**Computed distance to the site's neighbours, change in volume per atom and substitution energy of antimony-doped crystals that contain fluorine**

Here are the distance to the site's neighbours, change in volume per atom and substitution energy for 6 antimony-doped crystals that contain fluorine. All values were calculated with PET-OMat-S, using UPET.

```
crystal,crystal structure,defect,mean distance to neighbours (Å),change in volume (%),substitution energy (eV)
CaMgF4,Cmmm,"Sb-doped, cell of 24 atoms",2.44,6.036,5.7
MgF2,rutile,"Sb-doped, +1.5% biaxial strain in the (001) plane, cell of 24 atoms",2.33,5.337,7.1
BeF2,P6_222,"Sb-doped, cell of 27 atoms",2.22,4.139,5.3
KAgGeF6,F-43m,"Sb-doped, cell of 36 atoms",2.06,3.739,1.3
CdSnF6,R-3,"Sb-doped, cell of 32 atoms",1.98,0.549,1.3
TaTeF2,P4/mmm,"Sb-doped, cell of 32 atoms",2.66,-0.133,0.9
```

The change in volume per atom does not follow the distance to the site's neighbours in any obvious pattern here. The smallest distance to the site's neighbours belongs to Sb-doped CdSnF6, at 1.98 Å. The largest belongs to Sb-doped TaTeF2, at 2.66 Å.